Calculated lattice parameter c and volume per atom for crystals of space group I-4 that contain selenium

The table lists lattice parameter c and volume per atom for 9 crystals of space group I-4 that contain selenium, calculated with r2SCAN+D3(BJ) in the unnamed plane-wave code.

```json
[
  {"crystal": "LiIn2AgSe4", "c (Å)": 11.714, "volume per atom (Å³)": 26.66},
  {"crystal": "MgZnCd2Se4", "c (Å)": 11.833, "volume per atom (Å³)": 26.10},
  {"crystal": "GaInAg2Se4", "c (Å)": 11.377, "volume per atom (Å³)": 26.00},
  {"crystal": "InAgGeSe4", "c (Å)": 10.900, "volume per atom (Å³)": 25.98},
  {"crystal": "LiGa2AgSe4", "c (Å)": 10.830, "volume per atom (Å³)": 23.64},
  {"crystal": "Ga2CuAgSe4", "c (Å)": 11.085, "volume per atom (Å³)": 22.92},
  {"crystal": "Cu2ZnSnSe4", "c (Å)": 11.317, "volume per atom (Å³)": 22.70},
  {"crystal": "GaAg2BSe4", "c (Å)": 10.068, "volume per atom (Å³)": 21.59},
  {"crystal": "BeCu2GeSe4", "c (Å)": 10.634, "volume per atom (Å³)": 19.90}
]
```

The volume per atom and the lattice parameter c tend to rise together, with some exceptions. InAgGeSe4 and Cu2ZnSnSe4 run against this: InAgGeSe4 has the larger volume per atom (25.98 Å³ against 22.70 Å³), yet its lattice parameter c is smaller, 10.900 Å against 11.317 Å. LiIn2AgSe4 has the largest volume per atom (26.66 Å³), BeCu2GeSe4 the smallest (19.90 Å³).